# Crystals of three elements: computed minimum optical phonon frequency, density and elastic constant C11

Here are the calculated minimum optical phonon frequency, density and elastic constant C11 for 9 crystals of three elements, obtained with MACE-MPA-0 in MACE 0.3.16.

| crystal | structure | min. optical phonon at Γ (cm⁻¹) | density (g/cm³) | C11 (GPa) |
|---|---|---|---|---|
| Mg2AsBr | R-3m | -40.8 | 3.6 | 84 |
| Sr3NiO4 | Pm-3m | -230.1 | 5.0 | 180 |
| Zr2SiN4 | spinel | -47.3 | 5.3 | 380 |
| Ti2InB | P6_3/mmc | 59.6 | 5.8 | 192 |
| MgHfO3 | R3m | -65.8 | 5.9 | 203 |
| Y2InN3 | P-3m1 | 76.7 | 6.5 | 285 |
| CoPtSi4 | I4_1/amd | 86.7 | 7.0 | 191 |
| Ni5CuSe6 | R-3 | 59.1 | 7.2 | 134 |
| HfWSi | half-Heusler | 111.1 | 11.1 | 142 |

On the whole, the density is higher where the minimum optical phonon frequency is higher. Not every pair follows the tendency. Mg2AsBr has a higher minimum optical phonon frequency than MgHfO3 (-40.8 cm⁻¹ against -65.8 cm⁻¹), yet its density of 3.6 g/cm³ is lower than the 5.9 g/cm³ of MgHfO3. HfWSi has the highest minimum optical phonon frequency in the table (111.1 cm⁻¹). The lowest minimum optical phonon frequency belongs to Sr3NiO4 (-230.1 cm⁻¹). A negative entry among the phonon frequencies is how the table marks an imaginary frequency, and it means the structure is not stable as given.